This table contains 12 crystals of space group I4/mmm with their elastic constant C44 and basal-plane product of resistivity and mean free path, calculated with r2SCAN in the unnamed plane-wave code.

| crystal | C44 (GPa) | basal-plane product of resistivity and mean free path (×10⁻¹⁶ Ω m²) |
|---|---|---|
| Nb2W3 | 88.94 | 8.01 |
| VSi2 | 218.30 | 10.59 |
| ZrCo2Si2 | 129.33 | 16.79 |
| TiMo2 | 69.03 | 6.28 |
| PtRhIr2 | 206.42 | 3.99 |
| Ti2VCN2 | 180.35 | 6.21 |
| HfTi2N3 | 149.69 | 6.07 |
| Al4Pt | 57.25 | 8.25 |
| TiW2 | 30.36 | 5.73 |
| Nb3CN2 | 116.79 | 4.90 |
| Al3W2 | 109.10 | 12.06 |
| HfTi2C3 | 180.44 | 31.23 |

Across the listed crystals, elastic constant C44 and basal-plane product of resistivity and mean free path vary without a clear connection. Elastic constant C44 is almost equal for Ti2VCN2 (180.35 GPa) and HfTi2C3 (180.44 GPa), whereas basal-plane product of resistivity and mean free path is 6.21 ×10⁻¹⁶ Ω m² and 31.23 ×10⁻¹⁶ Ω m² respectively.